### Crystals of space group I-4 that contain sulfur: elastic constant C44, lattice parameter a and shear modulus

Each row of the table is one of 9 crystals of space group I-4 that contain sulfur. The columns hold elastic constant C44, lattice parameter a and shear modulus. These were obtained from calculations with PET-OMat-S in UPET.

```
crystal    C44 (GPa)  a (Å)  shear modulus (GPa)
Al4SeC2S        93.1  5.133                 65.8
InTlCu2S4       34.6  5.635                 23.5
VZnCu2S4        31.9  5.331                 23.5
MgZnCd2S4       30.1  5.758                 21.6
LiBePS4         29.3  5.643                 20.7
ZrZnCu2S4       26.5  5.431                 20.0
AlTlAg2S4       22.2  5.866                 16.2
TlFeAg2S4       21.4  5.803                 14.4
ScTlAg2S4       14.0  5.916                  9.5
```

The largest lattice parameter a in the table is that of ScTlAg2S4, 5.916 Å. The smallest is that of Al4SeC2S, 5.133 Å. The lattice parameter a and the shear modulus mostly move in opposite directions. Where the lattice parameter a is larger, the shear modulus is usually lower. MgZnCd2S4 and ZrZnCu2S4 are an example of an exception. Although the lattice parameter a of MgZnCd2S4 is larger, at 5.758 Å against 5.431 Å, its shear modulus is higher, at 21.6 GPa against 20.0 GPa. Of the crystals in the table, 3 contain silver. Their mean lattice parameter a is 5.862 Å. For the rest the mean is 5.489 Å.